We calculated density, band gap and volume per atom for 11 crystals of space group Fm-3m. The runs used PBE in GPAW 26.7.0. Results are in the table.

```
crystal     density (g/cm³)  band gap (eV)  volume per atom (Å³)
VW3                  16.188           0.00                15.450
TaAg3                11.985           0.00                17.477
V3W                   9.876           0.00                14.152
AlPb2BiO6             9.374           0.00                13.222
CoCu3                 8.736           0.00                11.859
MnPd6O8               7.536           0.00                12.067
Mn6AlGaC2             6.753           0.00                11.074
Rb2ScAgBr6            3.955           2.75                33.725
ZrVF6                 3.105           1.23                17.124
K3PBr6                2.831           2.55                36.819
Li3Zn                 2.166           0.00                16.525
```

In most cases, a larger band gap goes with a larger volume per atom. An exception: Rb2ScAgBr6 has a larger band gap than K3PBr6 (2.75 eV, 2.55 eV), but a smaller volume per atom (33.725 Å³, 36.819 Å³). Not every crystal here is known to be possible to make. Some exist only on paper. Calculations of this kind do not settle that.